**Crystals that contain calcium: volume per atom and elastic constant C33**

Below are volume per atom and elastic constant C33 of 19 crystals that contain calcium. The values come from PBEsol calculations run in VASP.

```
crystal,volume per atom (Å³),C33 (GPa)
SrCaLi2H6 (P4/mmm),9.88,126
CaMgSi2O6 (R-3),11.20,218
CaZn2O3 (P3m1),13.53,202
CaMgZnO3 (P3m1),13.57,203
CaPbO3 (R-3),14.42,141
CaH2 (rutile),15.21,94
CaPbO2 (P-6m2),15.40,248
Ca3BPO3 (P6_3/mmc),16.14,102
CaMg2PN (P4/mmm),16.36,179
CaSi2 (P6/mmm),19.80,82
Ca4P2O (I4/mmm),21.18,130
CaAl2S4 (I-4),22.00,30
CaCd2As2 (P-3m1),23.52,87
SrCa2SbN (P4/mmm),23.97,127
SrCaPCl (P4/mmm),26.17,156
CaIn2Si2 (P4mm),27.14,62
CaTl (CsCl type),27.95,80
Ca2InAgSe4 (I-42m),30.80,49
CaPbTe2 (R-3m),32.64,64
```

A higher elastic constant C33 generally goes with a smaller volume per atom, though not in every case. The tendency does not hold for CaPbO2 and SrCaLi2H6. Despite a higher elastic constant C33 (248 GPa against 126 GPa), CaPbO2 has a larger volume per atom, 15.40 Å³ against 9.88 Å³. The 3 crystals that contain magnesium have a mean elastic constant C33 of 200 GPa. The others average 111 GPa. SrCaLi2H6 (126 GPa) and SrCa2SbN (127 GPa) are close in elastic constant C33, yet their volume per atom is 9.88 Å³ and 23.97 Å³. CaPbO2 has the highest elastic constant C33, 248 GPa. CaAl2S4 has the lowest, 30 GPa.